We consider 7 crystals that contain gallium. Their minimum direct gaps, given in the table, are results of revPBE0 calculations carried out in VASP. The structures on which these results rest had been relaxed with r2SCAN beforehand. It should be kept in mind that the mean atomic mass follows from the formula alone and is not a computed result.

| crystal | structure | mean atomic mass (u) | minimum direct gap (eV) |
|---|---|---|---|
| Ga3In2As5 | Imm2 | 81.34 | 1.37 |
| GaO | I4/mmm | 42.86 | 3.55 |
| GaAgHg2Te4 | I-42m | 136.15 | 1.18 |
| GaN | NiAs type | 41.87 | 3.77 |
| GaN | wurtzite | 41.87 | 3.94 |
| GaN | P4_2/mnm | 41.87 | 3.93 |
| GaN | zinc blende | 41.87 | 3.75 |

A general tendency may be observed here: the larger the minimum direct gap, the lower, as a rule, the mean atomic mass. Averaged over the 4 crystals that contain nitrogen, the minimum direct gap is 3.85 eV. For the remaining crystals the mean is 2.03 eV.